The table brings together 6 films with (101) faces and their work function, density of states near the Fermi level and surface energy, every figure the result of a calculation with LDA, run in SIESTA.

```
crystal        crystal structure    film  work function (eV)  DOS within 0.2 eV of the Fermi level (states/eV per atom)  surface energy (J/m²)
Fe2B(101)                 I4/mcm   6.3 Å                4.54                                                      0.954                  3.648
Hf2Si(101)                I4/mcm   8.0 Å                3.38                                                      0.706                  2.615
CuO(101)                P4_2/mmc  10.1 Å                5.77                                                      0.577                  1.138
PdPb2(101)                I4/mcm  11.1 Å                4.13                                                      0.465                  0.781
AlNi(101)              CsCl type  12.2 Å                4.80                                                      0.425                  2.054
BaRh2As2(101)             I4/mmm   7.7 Å                3.69                                                      0.327                  1.087
```

As a loose trend, the surface energy is higher in those crystals whose density of states near the Fermi level is higher. The comparison of CuO(101) with AlNi(101) goes against the trend. With 0.577 states/eV per atom to 0.425 states/eV per atom, CuO(101) has the higher density of states near the Fermi level, but with 1.138 J/m² to 2.054 J/m², its surface energy is the lower of the two. Of all the crystals here, Fe2B(101) has the highest density of states near the Fermi level, at 0.954 states/eV per atom, and BaRh2As2(101) the lowest density of states near the Fermi level, at 0.327 states/eV per atom.